Results for single layers: maximum atomic spin moment and band gap

For this sheet I ran r2SCAN+rVV10 calculations in the unnamed plane-wave code on 12 single layers. The table gives the resulting maximum atomic spin moment and band gap. I took the crystal structures from earlier relaxations with rVV10.

```
crystal    max. spin moment of an atom (μB)  band gap (eV)
VCrP2Se8                               2.91            0.3
FeCl3                                  4.00            1.3
PtMoSeS3                               0.00            0.4
TiVP2Te6                               2.34            0.0
CrTe2                                  2.98            0.0
Mn2SbPSe6                              3.98            0.0
CdNiCl4                                1.63            2.6
MnFeH4O4                               4.27            0.2
CdFeBr4                                3.61            0.0
MnZnCl4                                4.46            3.0
NiPS4                                  0.86            0.0
VNi3Te8                                1.80            0.0
```

Knowing the maximum atomic spin moment of a crystal in this table tells me little about its band gap.